**Calculated band gaps of crystals of three elements**

The table below lists the band gaps I have calculated so far for 16 crystals of three elements, using TASK in VASP. I did not relax the structures in this step. They come from an earlier relaxation with PBEsol. Mean atomic masses follow from the formulas alone. They are not output of the calculations.

```
crystal,structure,band gap (eV),mean atomic mass (u)
CaAgSb,Pnma,0.45,89.9
Mg2HgO3,I4/mmm,0.00,49.5
LiAgS,half-Heusler,1.77,49.0
HfAlPd2,Heusler,0.00,104.6
GdInO3,P-3m1,2.60,64.0
HfAlPd2,P4/mmm,0.00,104.6
Zn3Cd5S8,Cm,2.96,63.4
Al3As2P,I-4m2,2.40,43.6
GdSiO,R-3m,0.94,67.1
MgHgO2,R-3m,3.05,64.2
YCuO3,cubic perovskite,0.00,40.1
Hf2TeN2,Immm,1.58,102.5
BaNiSe3,P6_3/mmc,0.00,86.6
Mn2AlCo,F-43m,0.00,48.9
CsMnSb,P4/nmm,1.60,103.2
TaVSe5,P-1,0.00,89.5
```

The values of band gap do not follow the mean atomic mass in any obvious way. HfAlPd2 (Heusler) and CsMnSb have nearly the same mean atomic mass (104.6 u and 103.2 u), yet their band gap differs clearly, at 0.00 eV against 1.60 eV.